Here, 16 crystals that contain strontium are listed with their band gap and formation energy. Each value was computed with BEEF-vdW in VASP 6.6.1.

| crystal | structure | band gap (eV) | formation energy (eV/atom) |
|---|---|---|---|
| SrNi2O3 | Cmmm | 0.00 | −1.468 |
| SrCo2O3 | Cmmm | 0.00 | −1.456 |
| SrGeO3 | cubic perovskite | 0.00 | −2.232 |
| BaSrCu2Ge6 | Amm2 | 0.00 | −0.322 |
| Sr3InO | Pm-3m | 0.00 | −1.337 |
| SrCu2O3 | Cmmm | 0.00 | −1.388 |
| Sr2SiGeO6 | Pmma | 0.60 | −2.484 |
| Sr2SiGeO6 | P4/mmm | 0.76 | −2.487 |
| SrBiAsO6 | P312 | 1.48 | −1.593 |
| SrMg2As2 | P-3m1 | 1.49 | −0.965 |
| BaSrCu2S2F2 | P4mm | 1.68 | −2.164 |
| SrSiO3 | cubic perovskite | 2.54 | −2.750 |
| Sr2SnO4 | I4/mmm | 2.57 | −2.467 |
| BaSrO4 | Cmmm | 3.00 | −1.982 |
| BaSrZr2O6 | R3m | 3.34 | −3.372 |
| Sr2SiO4 | I4/mmm | 4.20 | −2.860 |

The table spans values of the formation energy from −3.372 eV/atom to −0.322 eV/atom. The top value is found for BaSrCu2Ge6. The bottom value is found for BaSrZr2O6. Most crystals with a larger band gap show a lower formation energy. This does not have to hold for every pair.

The trend does not hold for SrMg2As2 and SrGeO3. SrMg2As2 has a band gap of 1.49 eV, while SrGeO3 has 0.00 eV. However, SrMg2As2 has a formation energy of −0.965 eV/atom, which is higher than the −2.232 eV/atom of SrGeO3. The tendency also fails for BaSrO4 and Sr2SiGeO6 (P4/mmm). BaSrO4 has a band gap of 3.00 eV, while Sr2SiGeO6 (P4/mmm) has 0.76 eV. So BaSrO4 has the larger band gap. Its formation energy is higher, though, with −1.982 eV/atom against −2.487 eV/atom for Sr2SiGeO6 (P4/mmm). Of the crystals in the table, 13 contain oxygen. Their mean formation energy is −2.144 eV/atom. The mean formation energy of all others is −1.150 eV/atom.